# Crystals that contain lithium and their volume per atom and density

Calculated values of volume per atom and density are reported here for 8 crystals that contain lithium. They were obtained with VASP at the PBE level. Unlike the other columns, the mean atomic mass is obtained from the formula alone and not from the calculations.

| crystal | structure | mean atomic mass (u) | volume per atom (Å³) | density (g/cm³) |
|---|---|---|---|---|
| LiSe4 | P4/mmm | 64.56 | 25.94 | 4.1 |
| LiMgB4 | P6/mmm | 12.41 | 9.30 | 2.2 |
| LiTbH4 | P6/mmm | 28.32 | 9.82 | 4.8 |
| Li2S3 | P-62m | 22.01 | 16.20 | 2.3 |
| LiPb2 | P6/mmm | 140.45 | 29.78 | 7.8 |
| Li3B2H | P-3m1 | 7.24 | 8.19 | 1.5 |
| Li3Ta | P6_3/mmc | 50.44 | 15.83 | 5.3 |
| LiCl | P-3m1 | 21.20 | 17.44 | 2.0 |

There is a broad tendency for the mean atomic mass to increase with the volume per atom: entries with a larger volume per atom mostly show a higher mean atomic mass. The trend does not hold for LiCl and LiTbH4. The volume per atom is larger for LiCl (17.44 Å³) than for LiTbH4 (9.82 Å³), but the mean atomic mass of LiCl, 21.20 u, is lower than the 28.32 u of LiTbH4.